For 8 crystals of space group Pm, the minimum direct gaps given below were obtained from r2SCAN+rVV10 calculations performed with the unnamed plane-wave code. Structural relaxation had been carried out beforehand using PBE+D3(BJ). The mean atomic mass was obtained from the formula and not from the calculations.

```
crystal,mean atomic mass (u),minimum direct gap (eV)
CrMoO6,30.5,2.6
W2Mo2SeS7,71.9,1.5
Al8Se5S3,44.2,1.5
Bi4Te3Se3,145.6,0.9
In8Se5S3,88.1,0.9
Sb4Te3Se3,110.7,0.7
GeSnSe2S2,68.9,0.6
CrMoS6,42.5,0.5
```

Within this set, the minimum direct gap does not vary in any consistent way with the mean atomic mass. Among the crystals considered, CrMoO6 has the largest minimum direct gap (2.6 eV) and CrMoS6 the smallest (0.5 eV). The 3 crystals that contain molybdenum have a mean minimum direct gap of 1.5 eV, compared with 0.9 eV for the remainder.